Crystals that contain selenium and their calculated Poisson's ratio and mean nearest-neighbour distance

Listed below are the Poisson's ratio and mean nearest-neighbour distance of 9 crystals that contain selenium. The numbers come from calculations with PET-OMat-S+D3(BJ) as the method and UPET as the code. Unlike the other columns, the mean atomic mass needs no calculation. It is fixed by the chemical formula.

\begin{tabular}{lrrrr}
\hline
crystal & structure & Poisson's ratio & mean atomic mass (u) & mean nearest-neighbour distance (Å) \\
\hline
Ga2SeS & P-6m2 & 0.2261 & 62.62 & 2.4109 \\
W5Se4S6 & Cm & 0.2295 & 95.16 & 2.4381 \\
W2MoSe2S4 & Cm & 0.2318 & 83.31 & 2.4288 \\
W2TeSe3 & Pmc2\_1 & 0.2372 & 122.03 & 2.5668 \\
Al2SeS & R3m & 0.2484 & 41.25 & 2.3842 \\
Sn4Se3S5 & Cm & 0.2585 & 72.67 & 2.6214 \\
GaIn5Te2Se4 & Cm & 0.2625 & 101.24 & 2.6667 \\
In2SeS & P6\_3mc & 0.2921 & 85.17 & 2.5989 \\
Mg3TeSe2 & I-4m2 & 0.3679 & 59.74 & 2.6072 \\
\hline
\end{tabular}

No crystal here exceeds Mg3TeSe2 in Poisson's ratio, which reaches 0.3679, and none falls below Ga2SeS, which comes to 0.2261. As a rule, where the Poisson's ratio is higher, the mean nearest-neighbour distance is larger too.

The Poisson's ratio of Al2SeS is higher than that of W5Se4S6, 0.2484 compared with 0.2295, and still its mean nearest-neighbour distance is smaller: 2.3842 Å for Al2SeS, 2.4381 Å for W5Se4S6. For the 3 crystals that contain tungsten, the Poisson's ratio averages 0.2328. The others average 0.2759.